Band gap, ionisation energy and electron affinity for sheets that contain chlorine

This table holds calculated band gap, ionisation energy and electron affinity of 9 sheets that contain chlorine. Method: HSE06@PBE, program: GPAW. Structures had been relaxed with rev-vdW-DF2 before these calculations.

| crystal | form | band gap (eV) | ionisation energy (eV) | electron affinity (eV) |
|---|---|---|---|---|
| MgCl2 | 4 layers | 7.03 | 9.007 | 1.979 |
| CaCl2 | 5 layers | 7.00 | 8.841 | 1.843 |
| ZnCl2 | 4 layers | 5.71 | 8.840 | 3.128 |
| PbCl2 | turned 180°, Cl over Cl | 3.98 | 8.025 | 4.046 |
| CdSnCl4 | 2 layers | 3.85 | 7.352 | 3.504 |
| Ag2ReCl6 | 2 layers | 2.47 | 7.211 | 4.743 |
| MoCl3 | single layer | 1.65 | 5.915 | 4.260 |
| GeSnPCl | single layer | 1.55 | 5.813 | 4.262 |
| Ge2NCl | single layer | 1.43 | 5.730 | 4.297 |

Electron affinity ranges from 1.843 eV for CaCl2 to 4.743 eV for Ag2ReCl6. The electron affinity and the band gap tend to move in opposite directions: a larger electron affinity mostly comes with a smaller band gap. Compare Ag2ReCl6 and GeSnPCl: the electron affinity is larger for Ag2ReCl6 (4.743 eV, against 4.262 eV), but the band gap is larger (2.47 eV, against 1.55 eV).